**Substitution energy, distance to the site's neighbours and change in volume per atom of iron-doped crystals**

For 9 iron-doped crystals, the substitution energy, distance to the site's neighbours and change in volume per atom were calculated with MACE-MPA-0 using MACE. The results are given in the table.

```
crystal     crystal structure                                                               defect  substitution energy (eV)  mean distance to neighbours (Å)  change in volume (%)
Nb                        bcc                                           Fe-doped, cell of 32 atoms                      -0.1                            2.795                  -1.4
V3Si                    Pm-3n                                           Fe-doped, cell of 32 atoms                       0.0                            2.695                  -0.9
CoNiPt2Si4                 Pm                                           Fe-doped, cell of 32 atoms                       0.1                            2.524                  -0.1
Co                        hcp                                           Fe-doped, cell of 36 atoms                       0.1                            2.503                   0.4
InAs                     R-3m  Fe-doped, +0.8% biaxial strain in the (111) plane, cell of 32 atoms                       0.1                            2.379                  -0.1
AlCo                     R-3m                                           Fe-doped, cell of 32 atoms                       0.2                            2.597                   0.3
Re                        hcp                                           Fe-doped, cell of 36 atoms                       0.3                            2.741                  -0.9
TiCrC2                   R-3m                                           Fe-doped, cell of 28 atoms                       1.4                            2.006                   0.1
NaBeAs               P6_3/mmc                                           Fe-doped, cell of 24 atoms                       1.7                            2.311                   2.1
```

The distance to the site's neighbours ranges from 2.006 Å for Fe-doped TiCrC2 to 2.795 Å for Fe-doped Nb. The distance to the site's neighbours tends to decrease as the change in volume per atom increases: crystals whose change in volume per atom is larger mostly have a smaller distance to the site's neighbours. One deviation concerns Fe-doped AlCo and Fe-doped InAs: with 0.3 % against -0.1 %, Fe-doped AlCo has the larger change in volume per atom, yet its distance to the site's neighbours, 2.597 Å, is larger than the 2.379 Å of Fe-doped InAs.

The pure elements serve as the reference for exchanged atoms, and all defects are neutral.